## Listing of outward shift of the neighbours and maximum shift of a host atom for point defects in crystals that contain oxygen

The table lists outward shift of the neighbours and maximum shift of a host atom for 6 point defects in crystals that contain oxygen, calculated with PBE in VASP.

```
crystal	crystal structure	defect	mean outward shift of neighbours (Å)	max. shift of a host atom (Å)
MgZnO2	R-3m	Mg-on-Zn antisite, cell of 32 atoms	-0.027	0.030
Ba2ZrSnO6	Fm-3m	Zr vacancy, cell of 39 atoms	0.103	0.156
MnAl2O4	spinel	Al-on-Mn antisite, cell of 28 atoms	-0.170	0.174
ZrHfGe2O8	I-4	Hf-on-Ge antisite (site 1 of 2), cell of 24 atoms	0.173	0.178
SnSiO4	P-42_1m	Si vacancy, cell of 23 atoms	0.146	0.204
TaAlO4	I4_1md	O vacancy (next to 2 Al and 1 Ta), cell of 35 atoms	0.238	0.263
```

Of all entries, the Mg-on-Zn antisite in MgZnO2 shows the smallest maximum shift of a host atom, 0.030 Å, and the O vacancy in TaAlO4 the largest maximum shift of a host atom, 0.263 Å. Crystals with a larger outward shift of the neighbours tend to have a larger maximum shift of a host atom as well. Compare the Mg-on-Zn antisite in MgZnO2 with the Al-on-Mn antisite in MnAl2O4: the outward shift of the neighbours of the Mg-on-Zn antisite in MgZnO2 is larger at −0.027 Å (against −0.170 Å), but its maximum shift of a host atom of 0.030 Å is smaller than the 0.174 Å of the Al-on-Mn antisite in MnAl2O4.